**Maximum atomic spin moment, outward shift of the neighbours and maximum shift of a host atom of point defects in crystals that contain oxygen, a worked exercise**

For this exercise we take 11 point defects in crystals that contain oxygen and tabulate their maximum atomic spin moment, outward shift of the neighbours and maximum shift of a host atom. Every value was calculated with PBEsol, using VASP 6.6.1.

```
crystal,crystal structure,defect,max. spin moment of an atom (μB),mean outward shift of neighbours (Å),max. shift of a host atom (Å)
CuCrO2,C2/m,"Cr-on-Cu antisite, cell of 32 atoms",3.69,0.06,0.07
NaLiNb2O6,R3,"Na vacancy, cell of 39 atoms",0.07,0.06,0.08
Li3VCo2O6,C2/m,"Li vacancy (site 2 of 2), cell of 23 atoms",1.26,0.04,0.09
NbV2WO8,Cmm2,"Nb-on-V antisite (site 2 of 2), cell of 24 atoms",1.65,0.07,0.13
K3NdP2O8,P2_1/m,"O vacancy (site 6 of 6), cell of 27 atoms",2.84,-0.14,0.19
Hf2NbVO8,Cmm2,"O vacancy (site 2 of 4), cell of 23 atoms",2.19,0.12,0.21
TaNbV2O8,Cmm2,"O vacancy (site 1 of 4), cell of 23 atoms",1.96,0.11,0.22
Na3SbO3,I-43m,"Na vacancy, cell of 27 atoms",0.07,0.13,0.28
Al3GaO6,Cm,"Al vacancy (site 3 of 3), cell of 29 atoms",0.48,0.23,0.41
ZrHf2SnO8,Pmmm,"Hf vacancy (site 2 of 2), cell of 23 atoms",0.63,0.16,0.46
Li2NbBiO6,R-3,"Nb vacancy, cell of 39 atoms",0.60,0.14,1.09
```

Of all the crystals listed, the Al vacancy in Al3GaO6 has the largest outward shift of the neighbours (0.23 Å) and the O vacancy in K3NdP2O8 the smallest (−0.14 Å). As a general tendency, where the maximum shift of a host atom is larger, the outward shift of the neighbours is larger too. Compare the O vacancy in K3NdP2O8 with the Cr-on-Cu antisite in CuCrO2. The maximum shift of a host atom of the O vacancy in K3NdP2O8 is larger (0.19 Å against 0.07 Å), while its outward shift of the neighbours is smaller (−0.14 Å against 0.06 Å).